Crystals of space group Pmm2: degree of spin polarisation near the Fermi level, maximum atomic spin moment and density of states near the Fermi level

The table lists the degree of spin polarisation near the Fermi level, maximum atomic spin moment and density of states near the Fermi level of 8 crystals of space group Pmm2, which we calculate with PBEsol in Quantum ESPRESSO. We derive the mean atomic mass from the formula, not from the calculations.

| crystal | degree of spin polarisation (%) | mean atomic mass (u) | max. spin moment of an atom (μB) | DOS within 0.2 eV of the Fermi level (states/eV per atom) |
|---|---|---|---|---|
| CoNi6Pd | 78.7 | 64.7 | 1.90 | 1.55 |
| MnCoNi5Os | 1.3 | 74.7 | 3.24 | 1.17 |
| MnNi2Pt | 18.2 | 91.9 | 3.37 | 1.04 |
| FeCo2Pt | 61.5 | 92.2 | 2.74 | 0.87 |
| VMnNi6 | 4.8 | 57.3 | 2.80 | 0.85 |
| FeCoNi2 | 57.8 | 58.0 | 2.79 | 0.72 |
| MnCuAs | 13.2 | 64.5 | 3.16 | 0.61 |
| VPb2AsO6 | 71.2 | 63.6 | 0.28 | 0.20 |

Crystals with a larger maximum atomic spin moment mostly have a lower degree of spin polarisation near the Fermi level. One exception involves MnNi2Pt and VMnNi6. The maximum atomic spin moment of MnNi2Pt is larger (3.37 μB against 2.80 μB), but its degree of spin polarisation near the Fermi level is higher (18.2 % against 4.8 %). For the 4 crystals that contain manganese, the mean maximum atomic spin moment is 3.14 μB, while the remaining crystals average 1.93 μB. The maximum atomic spin moment reaches its maximum for MnNi2Pt (3.37 μB) and its minimum for VPb2AsO6 (0.28 μB). The maximum atomic spin moment barely separates VMnNi6 (2.80 μB) from FeCoNi2 (2.79 μB), yet their degree of spin polarisation near the Fermi level differs clearly, at 4.8 % and 57.8 %.